Each row of the table is one of 8 point defects in crystals that contain antimony. The columns give defect formation energy, maximum shift of a host atom, outward shift of the neighbours and gap between filled and empty levels, calculated with r2SCAN and the unnamed program.

```
crystal      crystal structure                                                    defect  defect formation energy (eV)  max. shift of a host atom (Å)  mean outward shift of neighbours (Å)  gap between filled and empty levels (eV)
Ga6Sb2AsP3                  C2                       As-on-Sb antisite, cell of 48 atoms                        -0.678                          0.138                                 -0.13                                       0.8
GaAlSb2                   P3m1                       Al-on-Ga antisite, cell of 36 atoms                        -0.090                          0.011                                  0.01                                       0.6
Ga3In2Sb5                   C2         In-on-Ga antisite (site 1 of 2), cell of 30 atoms                         0.034                          0.142                                  0.13                                       0.3
PtSbAs                   P2_13                       Sb-on-As antisite, cell of 48 atoms                         0.304                          0.117                                  0.09                                       0.1
Ga7Sb4As3                   Cm         As-on-Ga antisite (site 1 of 7), cell of 28 atoms                         1.817                          0.239                                  0.12                                       0.0
In6SbAsP4                 C222                In vacancy (next to 4 P), cell of 23 atoms                         4.418                          0.119                                 -0.08                                       0.0
Bi5SbTe9                     –  Bi-on-Te antisite (site 7 of 9), sheet, cell of 30 atoms                         1.283                          0.133                                 -0.10                                       0.0
Ca3Ag3SbAs2              P-62m                       Ag-on-Ca antisite, cell of 27 atoms                         3.111                          0.480                                 -0.04                                       0.0
```

The mean gap between filled and empty levels depends on the group. It is 0.4 eV for the 4 crystals that contain gallium. It is 0.0 eV for those that do not. Next we compare the defect formation energy with the gap between filled and empty levels. Crystals with a higher defect formation energy mostly have a smaller gap between filled and empty levels.

The defects have no net charge. Atoms removed or added are exchanged with the pure elements.